The volume per atom and elastic constant C13 of crystals of space group I-42m

Listed below are 9 crystals of space group I-42m together with their volume per atom and elastic constant C13, as calculated with r2SCAN using VASP.

| crystal | volume per atom (Å³) | C13 (GPa) |
|---|---|---|
| Al4SeCN2 | 13.118 | 113 |
| GaAgHg2S4 | 23.770 | 56 |
| BeAg2SnS4 | 21.116 | 56 |
| GaInAg2S4 | 22.932 | 56 |
| In2CdSnP4 | 25.623 | 53 |
| GaAgHg2Se4 | 27.218 | 47 |
| Ga2CdPbAs4 | 26.198 | 45 |
| In4GeP2Te | 29.004 | 42 |
| Cu2HgI4 | 33.388 | 16 |

The volume per atom ranges from 13.118 Å³ for Al4SeCN2 to 33.388 Å³ for Cu2HgI4. The elastic constant C13 and the volume per atom tend to move in opposite directions: where the elastic constant C13 is higher, the volume per atom is mostly smaller. The comparison of GaAgHg2Se4 with Ga2CdPbAs4 departs from the trend: the elastic constant C13 is 47 GPa for GaAgHg2Se4 and 45 GPa for Ga2CdPbAs4, but the volume per atom is 27.218 Å³ and 26.198 Å³, so GaAgHg2Se4 has the larger value. A mean volume per atom of 28.125 Å³ is found for the 3 crystals that contain mercury, compared with 22.998 Å³ for the rest.